Degree of spin polarisation near the Fermi level and net spin moment per atom calculated for crystals of space group C2/m

For 7 crystals of space group C2/m we have calculated the degree of spin polarisation near the Fermi level and net spin moment per atom with r2SCAN, using the unnamed code, and the results are collected in the following table. All crystal structures were first relaxed with a different method, namely PBE, and then used in these calculations. One column stands apart: the mean atomic mass is fixed by the formula and is not a result of the calculations.

| crystal | mean atomic mass (u) | degree of spin polarisation (%) | net moment per atom (μB) |
|---|---|---|---|
| HfVCr4C4 | 48.5 | 50 | 0.50 |
| Nb3Cr2N5 | 45.3 | 14 | 0.55 |
| CoCu | 61.2 | 65 | 0.92 |
| CoNi2Pd | 70.7 | 73 | 0.95 |
| CoNi2Pt | 92.8 | 70 | 0.96 |
| FeCo | 57.4 | 49 | 2.34 |
| MnFe6 | 55.7 | 58 | 2.75 |

- As a broad tendency, the crystals with the higher degree of spin polarisation near the Fermi level are also those with the higher mean atomic mass, but the tendency admits exceptions.
- The tendency does not hold for HfVCr4C4 and FeCo. Here the crystal with the higher degree of spin polarisation near the Fermi level, HfVCr4C4 (50 % against 49 %), has the lower mean atomic mass: 48.5 u against 57.4 u.
- The highest degree of spin polarisation near the Fermi level in the table belongs to CoNi2Pd (73 %), the lowest to Nb3Cr2N5 (14 %).